Crystals that contain chromium: Young's modulus, density and elastic constant C12

Below are the Young's modulus, density and elastic constant C12 of 14 crystals that contain chromium. All values were calculated at the PET-OMat-S level with UPET.

| crystal | structure | Young's modulus (GPa) | density (g/cm³) | C12 (GPa) |
|---|---|---|---|---|
| Ta2CrWN2 | P4mm | 410.6 | 14.533 | 266.5 |
| Hf4NbCrN6 | P-3m1 | 335.8 | 11.815 | 152.8 |
| NbCr2WN2 | P4mm | 355.1 | 10.246 | 342.9 |
| VMn4Cr2W | R-3m | 263.8 | 9.718 | 154.5 |
| V2CrWN2 | P4mm | 336.4 | 9.615 | 187.6 |
| CrMo3N4 | P-3m1 | 476.0 | 8.499 | 182.5 |
| CrMoC2 | R-3m | 344.0 | 7.510 | 151.6 |
| TiCrSb2 | P-3m1 | 104.7 | 6.698 | 59.7 |
| VCrAs2 | P-3m1 | 137.6 | 6.628 | 21.2 |
| ZrCr2N3 | P-3m1 | 312.4 | 6.606 | 95.9 |
| Cr4N3 | I4/mmm | 274.9 | 6.465 | 9.8 |
| CrGaP | P-62m | 122.0 | 6.394 | 146.6 |
| RbYCr2O6 | P4/mmm | 156.9 | 5.372 | 152.9 |
| CaCr4CoO8 | F-43m | 147.5 | 4.444 | 130.7 |

On the whole, the Young's modulus follows the elastic constant C12: where the elastic constant C12 is higher, the Young's modulus is usually higher too. One departure from the trend: CrGaP has a higher elastic constant C12 than Cr4N3 (146.6 GPa versus 9.8 GPa), while its Young's modulus is lower (122.0 GPa versus 274.9 GPa). For the 4 crystals that contain tungsten, the elastic constant C12 averages 237.9 GPa. The remaining crystals average 110.4 GPa. Although the elastic constant C12 is almost identical for CrMoC2 (151.6 GPa) and RbYCr2O6 (152.9 GPa), the Young's modulus differs markedly: 344.0 GPa against 156.9 GPa. Of the crystals listed, NbCr2WN2 has the highest elastic constant C12, at 342.9 GPa, while Cr4N3 has the lowest, at 9.8 GPa.